### Crystals of three elements: computed band gaps

Listed below are the band gaps of 13 crystals of three elements. The values were calculated with VASP 6.6.1 at the TASK level. The geometries used here were obtained from an earlier relaxation with r2SCAN. The values of the mean atomic mass are derived from the composition alone and are not results of the calculations.

```
crystal,structure,band gap (eV),mean atomic mass (u)
ZrZnF6,R-3,7.32,33.8
SrHfO3,R-3,6.79,62.8
ZnSiO3,R-3,5.92,28.3
LuTa3O9,Pnma,3.74,66.3
SrMg2As2,P-3m1,2.47,57.2
GaB2As3,P3m1,0.77,52.7
In6As5P,P3m1,0.76,91.2
HgCdSe2,Cm,0.76,117.7
ZrWO4,Pc,0.00,56.5
NiPdGe2,P2_1/m,0.00,77.6
Cd3HgO4,Pm-3m,0.00,75.2
MnCrGa,I4mm,0.00,58.9
B7Sb2N5,I-4m2,0.00,27.8
```

For the crystals considered here, mean atomic mass and band gap vary largely independently of each other. A close match in mean atomic mass between ZnSiO3 (28.3 u) and B7Sb2N5 (27.8 u) is not reflected in the band gap, which amounts to 5.92 eV and 0.00 eV, respectively.